For 17 crystals of two elements, the table gives the volume per atom, band gap and density as we calculate them with PBE0, using the unnamed code. We add the mean atomic mass from the formula. It is not a result of the calculations.

| crystal | volume per atom (Å³) | band gap (eV) | mean atomic mass (u) | density (g/cm³) |
|---|---|---|---|---|
| NaF (rock salt) | 12.49 | 9.22 | 20.99 | 2.79 |
| SiO2 (P4_12_12) | 14.29 | 8.34 | 20.03 | 2.33 |
| SiO2 (P4_2/nmc) | 10.89 | 7.92 | 20.03 | 3.05 |
| SrCl2 (fluorite) | 28.53 | 7.32 | 52.84 | 3.08 |
| HfO2 (P4_2/nmc) | 11.09 | 7.13 | 70.16 | 10.50 |
| KCl (CsCl type) | 27.73 | 6.94 | 37.27 | 2.23 |
| MgH2 (rutile) | 10.07 | 5.56 | 8.77 | 1.45 |
| NaH (P6_3/mmc) | 16.34 | 4.96 | 12.00 | 1.22 |
| RbH (rock salt) | 27.50 | 4.63 | 43.24 | 2.61 |
| CsH (rock salt) | 32.40 | 3.97 | 66.96 | 3.43 |
| InP (zinc blende) | 25.67 | 2.08 | 72.90 | 4.72 |
| SnSe2 (CdI2 type) | 26.30 | 2.06 | 92.22 | 5.82 |
| PbSe (zinc blende) | 40.11 | 1.68 | 143.09 | 5.92 |
| SiGe (wurtzite) | 21.29 | 1.62 | 50.36 | 3.93 |
| GaF (CsCl type) | 15.90 | 1.41 | 44.36 | 4.63 |
| CdSe (NiAs type) | 23.29 | 1.38 | 95.69 | 6.82 |
| NbTe (WC type) | 21.06 | 0.00 | 110.25 | 8.69 |

We see mean atomic mass and band gap move in opposite directions in most rows: a crystal with a higher mean atomic mass usually has a smaller band gap. NaF and MgH2 go against this tendency: NaF has the higher mean atomic mass (20.99 u against 8.77 u), yet its band gap is larger, 9.22 eV against 5.56 eV.